Here the change in volume per atom and distance to the site's neighbours of 17 point defects in crystals that contain titanium are shown. Each value was calculated in VASP 6.6.1, with PBE as the method.

```
crystal,crystal structure,defect,change in volume (%),mean distance to neighbours (Å)
HfTi2CN2,P3m1,12.5% P,4.8,2.399
Ti4VCN4,R3m,25% O,2.2,2.224
Ti3AlC2,P6_3/mmc,5.56% Nb,0.3,2.118
TiTa7C8,Pmmm,7.14% W,-0.4,2.225
SrTi2PbO6,P4mm,25% Bi,15.6,2.193
TiH2,fluorite,"Nb-doped, cell of 24 atoms",1.3,1.949
HfTiSi2Ge2,F222,25% W,-2.4,2.748
TiTaNb2C4,P2/m,25% Hf,1.4,2.262
Ti3CN2,P-3m1,"Hf-doped, cell of 24 atoms",2.1,2.176
Sr2TiTaO6,P4/mmm,25% Bi,1.2,2.860
TiPtSi,Pnma,12.5% As,0.9,2.643
Ti3Rh5,Pbam,5% Pd,0.3,2.799
TiTa3C4,Pm-3m,"Nb-doped, cell of 32 atoms",0.5,2.259
Ti5C2N3,C2/m,"W-doped, cell of 30 atoms",0.2,2.159
Ti2RuRe,Heusler,"Cr-doped, cell of 32 atoms",0.0,2.717
Ti2O,CdI2 type,25% V,-3.4,2.081
HfTiSi2,Pmc2_1,25% Ta,0.0,2.711
```

The change in volume per atom does not follow the distance to the site's neighbours in any clear way for the crystals listed here. The 3 crystals that contain silicon have a mean distance to the site's neighbours of 2.701 Å. For the others, a mean of 2.316 Å is found. Of all crystals in the table, Sr2TiTaO6 with 25% Bi has the largest distance to the site's neighbours, 2.860 Å, while Nb-doped TiH2 has the smallest distance to the site's neighbours, 1.949 Å.